Computed density of states near the Fermi level, lattice parameter c and volume per atom of crystals of space group P4/nmm that contain carbon

The table below lists the density of states near the Fermi level, lattice parameter c and volume per atom of 7 crystals of space group P4/nmm that contain carbon, calculated with PBE in SIESTA. The mean atomic mass needs no calculation of this kind, since it is fixed by the formula of each crystal.

```
crystal	mean atomic mass (u)	DOS within 0.2 eV of the Fermi level (states/eV per atom)	c (Å)	volume per atom (Å³)
ZrHfC2	73	0.15	9.37	12.840
HfTaC2	96	0.27	9.11	11.847
HfTiC2	63	0.15	8.99	11.518
ScAgC2	44	0.21	7.96	13.072
ScAuC2	66	0.31	7.91	13.498
LiScC2	19	0.22	7.76	10.861
ScPdC2	44	0.39	7.47	12.215
```

On the whole, the mean atomic mass follows the lattice parameter c. Where the lattice parameter c is larger, the mean atomic mass is usually higher too. Not every pair follows it, however. For ZrHfC2 the lattice parameter c is 9.37 Å and for HfTaC2 it is 9.11 Å, so ZrHfC2 has the larger lattice parameter c, but its mean atomic mass of 73 u is lower than the 96 u found for HfTaC2.

Because PBE usually overestimates volumes slightly, the densities it gives are slightly too low.